Crystals of space group Pa-3 that contain oxygen: mean nearest-neighbour distance, density and band gap

For 15 crystals of space group Pa-3 that contain oxygen, we calculated mean nearest-neighbour distance, density and band gap with PBEsol, using VASP. The results are given in the following table.

\begin{tabular}{lrrr}
\hline
crystal & mean nearest-neighbour distance (Å) & density (g/cm³) & band gap (eV) \\
\hline
MgN2O6 & 1.35 & 2.28 & 3.785 \\
ZnN2O6 & 1.35 & 2.99 & 3.374 \\
MnN2O6 & 1.36 & 2.66 & 1.268 \\
LuHO2 & 1.48 & 8.61 & 4.577 \\
TlHO2 & 1.48 & 9.34 & 0.000 \\
ZnO2 & 1.69 & 5.58 & 2.152 \\
HfV2O7 & 1.73 & 3.74 & 2.600 \\
CdO2 & 1.76 & 6.39 & 1.249 \\
HgO2 & 1.77 & 9.29 & 0.000 \\
BaO2 & 1.88 & 5.07 & 2.550 \\
MnO2 & 1.91 & 5.67 & 0.000 \\
RuO2 & 1.97 & 7.90 & 0.000 \\
IrO2 & 2.00 & 12.84 & 0.000 \\
WO2 & 2.03 & 11.72 & 0.000 \\
PbO2 & 2.20 & 10.21 & 0.000 \\
\hline
\end{tabular}

When the crystals are compared pairwise, the one with the larger mean nearest-neighbour distance mostly has the smaller band gap. An exception is found in BaO2 and TlHO2. The mean nearest-neighbour distance is 1.88 Å for BaO2 and 1.48 Å for TlHO2, so BaO2 has the larger mean nearest-neighbour distance, while its band gap, 2.550 eV, is larger than that of TlHO2, 0.000 eV. The series ZnO2 2.152 eV, CdO2 1.249 eV, HgO2 0.000 eV replaces one element by the next one down the same group, and the band gap decreases with every step. MgN2O6 and MnN2O6 have nearly the same mean nearest-neighbour distance (1.35 Å and 1.36 Å), but their band gap differs clearly: 3.785 eV against 1.268 eV.

The band gaps from PBEsol are generally somewhat smaller than measured band gaps.